## Sheets that contain sulfur and their calculated mean nearest-neighbour distance, layer spacing and interlayer binding energy

The table below lists the mean nearest-neighbour distance, layer spacing and interlayer binding energy of 7 sheets that contain sulfur, all calculated with LDA in Quantum ESPRESSO 7.5.

| crystal | form | mean nearest-neighbour distance (Å) | layer spacing (Å) | binding energy of the two layers (J/m²) |
|---|---|---|---|---|
| WSeS | turned 180°, S over W | 2.4277 | 6.2256 | 0.215 |
| WS2 | turned 180°, S over a hollow | 2.3848 | 6.1734 | 0.152 |
| MoTeS | turned 180°, Te over S | 2.4966 | 7.1327 | 0.106 |
| HfS2 | turned 180°, S over Hf | 2.5049 | 5.7660 | 0.170 |
| ZrSeS | parallel, S over Zr | 2.5712 | 6.0033 | 0.163 |
| TaS2 | turned 180°, S over a hollow | 2.4434 | 5.7836 | 0.289 |
| WTeS | parallel, S over Te | 2.5036 | 7.2150 | 0.094 |

The mean nearest-neighbour distance ranges from 2.3848 Å for WS2 to 2.5712 Å for ZrSeS. Between the layer spacing and the mean nearest-neighbour distance there is no clear relation in this table.